I ran LDA calculations in VASP for 16 crystals that contain aluminium, and the table gives their volume per atom and density.

```
crystal     structure  volume per atom (Å³)  density (g/cm³)
Al3Os2         I4/mmm                 13.46             11.4
Al2Ru3          P-6m2                 14.96              7.9
Nb4AlN5          R-3m                  9.96              7.8
ScAl2BiO6      P4/mmm                  9.77              6.9
AlFe2Si       Heusler                 10.48              6.6
ThLuAl6         P-6m2                 19.28              6.1
TiAl2Ag        P4/mmm                 15.30              5.7
TiNbAlC         P-3m1                 13.75              5.4
Al3In3Sb5N       P3m1                 28.01              5.2
AlGaInAs3      Pmn2_1                 23.86              5.1
AlInSbP          P3m1                 26.40              4.6
AlInAsP          Pmm2                 23.52              4.4
AlGaIn2S6       P-6m2                 20.20              4.3
TiAl           P4/mmm                 15.36              4.0
AlGaS3            R3c                 17.15              3.7
Al2GaInP4          Pm                 21.09              3.6
```

Where the density is higher, the volume per atom is mostly smaller. Al3In3Sb5N does not follow this: its density is higher than that of AlGaS3 (5.2 g/cm³ against 3.7 g/cm³), yet its volume per atom is larger (28.01 Å³ against 17.15 Å³). I find Al3In3Sb5N to be denser than AlGaS3 although each of its atoms takes up more room. Its heavier atoms account for this: the mean atomic mass is 87.4 u for Al3In3Sb5N and 38.6 u for AlGaS3. Comparing AlGaInAs3 with TiAl gives another exception, since for AlGaInAs3 a higher density (5.1 g/cm³ against 4.0 g/cm³) comes together with a volume per atom that is larger (23.86 Å³ against 15.36 Å³). The mean atomic mass of AlGaInAs3 is 72.7 u, while that of TiAl is 37.4 u. This difference is why AlGaInAs3 is denser despite its larger volume per atom, because density is mean atomic mass divided by volume per atom. For the crystals that contain indium, 6 in all, the mean volume per atom comes to 23.85 Å³, against 13.95 Å³ for the remaining ones. The largest volume per atom in the table belongs to Al3In3Sb5N (28.01 Å³), the smallest to ScAl2BiO6 (9.77 Å³). Densities from LDA are usually slightly too high, because the volumes are slightly smaller than measured.